This table brings together the surface energy and mean nearest-neighbour distance of 9 films with (001) faces that contain zinc. The numbers come from calculations with PET-OMAD-S in UPET 0.3.1.

```
crystal	crystal structure	film	surface energy (J/m²)	mean nearest-neighbour distance (Å)
Mg3Zn2O5(001)	Immm	15.1 Å	1.67	2.074
Zn2PdPt(001)	Cmcm	8.1 Å	1.55	2.598
Mg2ZnO3(001)	C2/m	11.3 Å	1.41	2.039
ZnGeO3(001)	Pnma	7.5 Å	1.25	1.901
LiZn(001)	Fd-3m	8.9 Å	0.92	2.577
Mg2ZnSi2(001)	P2/c	10.0 Å	0.82	2.548
ZnO(001)	rock salt	6.5 Å	0.70	2.114
ZnSi2SnO6(001)	C2/c	10.2 Å	0.60	1.695
ZnBi(001)	Pbca	4.1 Å	0.29	2.573
```

Sorting by mean nearest-neighbour distance leaves the surface energy without a clear pattern. Splitting the table helps here: crystals that contain magnesium (3 of them) average 1.30 J/m² in surface energy, the remaining ones 0.89 J/m².